Calculated band gap and effective electron mass of crystals of space group P-1

Listed below are the band gap and effective electron mass of 7 crystals of space group P-1, as calculated with HSE06+D3(BJ) in the unnamed code. All structures were first relaxed with r2SCAN+D3(BJ), and these relaxed structures were used here. The mean atomic mass is not a result of the calculations. It follows directly from the chemical formula.

| crystal | band gap (eV) | electron mass (mₑ) | mean atomic mass (u) |
|---|---|---|---|
| H2C7O6 | 3.136 | 4.5 | 12 |
| As2H2C9S2Cl2 | 1.513 | 2.8 | 23 |
| H2C7S6 | 1.989 | 2.5 | 19 |
| H2Se6C7 | 1.651 | 2.3 | 37 |
| NiH12C12N2Cl4 | 2.304 | 1.1 | 12 |
| PdH12C12N2Cl4 | 2.379 | 1.0 | 14 |
| H3C4S2NO | 1.841 | 1.0 | 13 |

Between mean atomic mass and effective electron mass there is no evident trend across the listed crystals. For the crystals that contain nitrogen, 3 in number, the mean effective electron mass is 1.0 mₑ. The rest come to 3.0 mₑ.